### Single layers: band gap, energy above the bulk and mean nearest-neighbour distance

Using SIESTA 5.4.2 and the LDA method, we computed the band gap, energy above the bulk and mean nearest-neighbour distance for 17 single layers, and the table gathers them in one place.

| crystal | band gap (eV) | energy above the bulk (J/m²) | mean nearest-neighbour distance (Å) |
|---|---|---|---|
| MoBiN3 | 0.000 | 2.478 | 1.962 |
| Hf2BrN2Cl | 2.076 | 0.210 | 2.313 |
| Ga2In2SeS3 | 2.095 | 0.190 | 2.388 |
| Ni2TeSe | 0.000 | 0.842 | 2.389 |
| Ta2PdSeS5 | 0.000 | 0.365 | 2.397 |
| PtSeS | 1.380 | 0.452 | 2.414 |
| WMoSe2S2 | 1.739 | 0.324 | 2.432 |
| Zn3CdCl8 | 4.612 | 0.165 | 2.461 |
| HfTiAs2Br2 | 1.202 | 0.333 | 2.559 |
| W2TeSe3 | 1.525 | 0.348 | 2.566 |
| ZrTiTe2Se2 | 0.000 | 0.351 | 2.633 |
| HfSe2 | 0.428 | 0.310 | 2.640 |
| In2Te5 | 1.080 | 0.287 | 2.807 |
| CdPbTe2 | 0.950 | 0.330 | 2.839 |
| MgI2 | 3.553 | 0.143 | 2.900 |
| InSb3Te6 | 0.246 | 0.398 | 2.972 |
| PbI2 | 2.555 | 0.167 | 3.189 |

The energy above the bulk ranges from 0.143 J/m² for MgI2 up to 2.478 J/m² for MoBiN3. On the whole, the energy above the bulk and the band gap move in opposite directions: where the energy above the bulk is higher, the band gap is usually smaller. Compare PtSeS and HfSe2: the energy above the bulk is higher for PtSeS (0.452 J/m², against 0.310 J/m²), while the band gap is larger (1.380 eV, against 0.428 eV). The crystals Zn3CdCl8 and PbI2 have nearly the same energy above the bulk, 0.165 J/m² and 0.167 J/m², yet their band gap differs clearly: 4.612 eV against 2.555 eV.